### Calculated change in volume per atom and distance to the site's neighbours for point defects in crystals that contain sulfur

Below are the change in volume per atom and distance to the site's neighbours of 10 point defects in crystals that contain sulfur, all calculated with r2SCAN+rVV10 in the unnamed plane-wave code.

<table>
<tr><th>crystal</th><th>crystal structure</th><th>defect</th><th>change in volume (%)</th><th>mean distance to neighbours (Å)</th></tr>
<tr><td>GaTlSeS</td><td>P-6m2</td><td>5.56% Pb</td><td>0.96</td><td>2.9678</td></tr>
<tr><td>Mo2Te3S</td><td>Cm</td><td>16.7% P</td><td>−5.58</td><td>2.4085</td></tr>
<tr><td>HfS2</td><td>CdI2 type</td><td>Pd-doped, cell of 27 atoms</td><td>−1.49</td><td>2.4392</td></tr>
<tr><td>ZnS</td><td>zinc blende</td><td>6.25% Cu</td><td>−0.79</td><td>2.2779</td></tr>
<tr><td>PdSeS</td><td>P2_1/c</td><td>Sb-doped, cell of 24 atoms</td><td>−2.43</td><td>2.5384</td></tr>
<tr><td>Ga2S3</td><td>Cc</td><td>Ge-doped, cell of 30 atoms</td><td>1.29</td><td>2.3889</td></tr>
<tr><td>ZrP2S6</td><td>P4_2/m</td><td>Pb-doped, cell of 36 atoms</td><td>5.38</td><td>2.5802</td></tr>
<tr><td>RuS2</td><td>Pa-3</td><td>I-doped, cell of 48 atoms</td><td>1.66</td><td>2.4879</td></tr>
<tr><td>BeS</td><td>zinc blende</td><td>Sb-doped, cell of 54 atoms</td><td>1.86</td><td>2.3413</td></tr>
<tr><td>WMoS4</td><td>P-6m2</td><td>As-doped, cell of 24 atoms</td><td>−0.19</td><td>2.5260</td></tr>
</table>

Of all the crystals here, GaTlSeS with 5.56% Pb has the largest distance to the site's neighbours (2.9678 Å) and ZnS with 6.25% Cu the smallest (2.2779 Å). Between the change in volume per atom and the distance to the site's neighbours there is no clear connection in these results.